Ionisation energy, band gap and electron affinity for a set of films with (10-10) faces that contain selenium

GPAW calculations with HSE06@PBE gave the ionisation energy, band gap and electron affinity of the 14 films with (10-10) faces that contain selenium in the table. All crystal structures had been relaxed with PBEsol before these calculations.

| crystal | crystal structure | film | ionisation energy (eV) | band gap (eV) | electron affinity (eV) |
|---|---|---|---|---|---|
| Sn3Te2Se(10-10) | P-3m1 | 15.1 Å | 4.27 | 0.273 | 4.0 |
| Cd3TeSe2(10-10) | – | 11 Å, Te at the surface | 5.52 | 1.464 | 4.1 |
| Pb6SeS5(10-10) | P-3m1 | 3.6 Å | 4.95 | 1.490 | 3.5 |
| Cd3Te2Se(10-10) | – | 12 Å, Se at the surface | 5.93 | 1.865 | 4.1 |
| Zn4TeSe3(10-10) | – | 14 Å, Te at the surface | 5.35 | 1.867 | 3.5 |
| CdSe(10-10) | wurtzite | 11.2 Å | 6.22 | 1.935 | 4.3 |
| Cd3Se2S(10-10) | – | 11 Å, S at the surface | 6.42 | 2.064 | 4.4 |
| Zn3Te2Se(10-10) | – | 11 Å, Se at the surface | 5.92 | 2.421 | 3.5 |
| Al6SeC3S2(10-10) | – | 10 Å, Al at the surface | 5.31 | 2.422 | 2.9 |
| Si5Se2O8(10-10) | – | 7 Å, Se at the surface | 6.83 | 2.559 | 4.3 |
| Zn2TeSe(10-10) | – | 7 Å, Se at the surface | 6.25 | 2.759 | 3.5 |
| Zn2CdSe3(10-10) | P6_3mc | 3.5 Å | 6.16 | 2.854 | 3.3 |
| ZnSe(10-10) | wurtzite | 3.4 Å | 6.39 | 3.296 | 3.1 |
| MgSe(10-10) | wurtzite | 18.3 Å | 6.86 | 3.532 | 3.3 |

In this table, a higher ionisation energy usually comes with a larger band gap. Not every pair fits. Although the ionisation energy of Cd3Te2Se(10-10) is higher than that of Al6SeC3S2(10-10) (5.93 eV, 5.31 eV), its band gap, 1.865 eV, is smaller than the 2.422 eV of Al6SeC3S2(10-10).